## Table: electron affinity, ionisation energy and band gap, films that contain silver

Below are 7 films that contain silver with their electron affinity, ionisation energy and band gap. All values were calculated in SIESTA at the PBEsol level. All crystal structures had first been relaxed with PBE.

```
crystal            crystal structure    film  electron affinity (eV)  ionisation energy (eV)  band gap (eV)
Ag2GeS3(010)                  Cmc2_1  10.6 Å                     4.6                    5.58          1.014
AgInTe2(11-20)                   R3m   7.0 Å                     4.5                    5.01          0.500
LiAgF2(100)                   Pmn2_1   7.8 Å                     4.7                    5.91          1.201
Ba2AgAuBi2(11-20)              P-6m2   5.0 Å                     2.4                    3.31          0.917
Ag2Se(001)                P2_12_12_1   3.8 Å                     4.0                    4.67          0.703
Li3AgBrCl3(100)                 I4mm  12.9 Å                     3.1                    5.79          2.670
LaAgSO(100)                   P4/nmm   8.2 Å                     2.5                    4.00          1.504
```

The electron affinity broadly follows the ionisation energy: a higher ionisation energy usually comes with a larger electron affinity. The trend fails for Li3AgBrCl3(100) and AgInTe2(11-20). Although the ionisation energy of Li3AgBrCl3(100) is higher (5.79 eV, against 5.01 eV), its electron affinity is smaller, at 3.1 eV against 4.5 eV. Of all entries, LiAgF2(100) shows the largest electron affinity (4.7 eV) and Ba2AgAuBi2(11-20) the smallest (2.4 eV).